# Results for crystals of the CsCl type: density and mean nearest-neighbour distance

Values of density and mean nearest-neighbour distance were calculated for 12 crystals of the CsCl type using PBEsol in CP2K and are tabulated here.

| crystal | density (g/cm³) | mean nearest-neighbour distance (Å) |
|---|---|---|
| MgAg | 6.14 | 2.8529 |
| YIn | 6.61 | 3.2161 |
| YNi | 6.60 | 2.8897 |
| AlIr | 13.55 | 2.5936 |
| ZnPt | 15.38 | 2.6335 |
| LiI | 3.97 | 3.3122 |
| TiPt | 13.01 | 2.7208 |
| ZrRu | 9.36 | 2.8089 |
| GaAg | 8.68 | 2.8046 |
| ZrCu | 7.59 | 2.8023 |
| NiSn | 8.86 | 2.7846 |
| PdSn | 9.81 | 2.9142 |

At 3.3122 Å, the mean nearest-neighbour distance of LiI is the largest in the set. The mean nearest-neighbour distance of AlIr, 2.5936 Å, is the smallest. Crystals with a higher density tend to have a smaller mean nearest-neighbour distance, though not without exception. Compare PdSn and ZrCu: the density is 9.81 g/cm³ for PdSn and 7.59 g/cm³ for ZrCu, so PdSn has the higher density. Its mean nearest-neighbour distance is nevertheless larger, at 2.9142 Å against 2.8023 Å.